Crystals that contain sulfur: mean nearest-neighbour distance, band gap and density

This table lists the mean nearest-neighbour distance, band gap and density of 10 crystals that contain sulfur, which I calculated with vdW-DF-cx in SIESTA 5.4.2. The mean atomic mass follows from the chemical formula alone, so it is not a computed result.

```
crystal     structure  mean nearest-neighbour distance (Å)  band gap (eV)  density (g/cm³)  mean atomic mass (u)
NbReTe3S         P3m1                               2.6636           0.00            8.102                115.66
Ta2W2Se5S3       P3m1                               2.5153           0.00            8.395                101.72
ZnSnSeS           R3m                               2.5164           0.54            4.393                 73.78
TlMo6S8           R-3                               2.4435           0.00            6.131                 69.10
SnS2             R-3m                               2.6091           0.67            4.352                 60.94
TaMo3S8         P-6m2                               2.4254           0.00            5.597                 60.44
TiSeS          P6_3mc                               2.4651           0.00            4.289                 52.97
GeS2         P4_2/nmc                               2.2801           0.87            3.478                 45.58
Y2AsPS8         I-4m2                               2.2657           0.00            3.113                 45.02
K2Li2SeS         Imma                               2.7999           3.00            2.440                 33.85
```

I find the highest density for Ta2W2Se5S3 (8.395 g/cm³) and the lowest density for K2Li2SeS (2.440 g/cm³). Crystals with a higher mean atomic mass mostly have a higher density as well. This does not hold for NbReTe3S and Ta2W2Se5S3: NbReTe3S has the higher mean atomic mass of the two, 115.66 u against 101.72 u, and still the lower density, 8.102 g/cm³ against 8.395 g/cm³. Although its atoms are heavier, NbReTe3S is less dense than Ta2W2Se5S3. Its volume per atom is 23.70 Å³, compared with 20.12 Å³ for Ta2W2Se5S3. Density is the mean atomic mass over the volume per atom, so the larger volume accounts for the difference.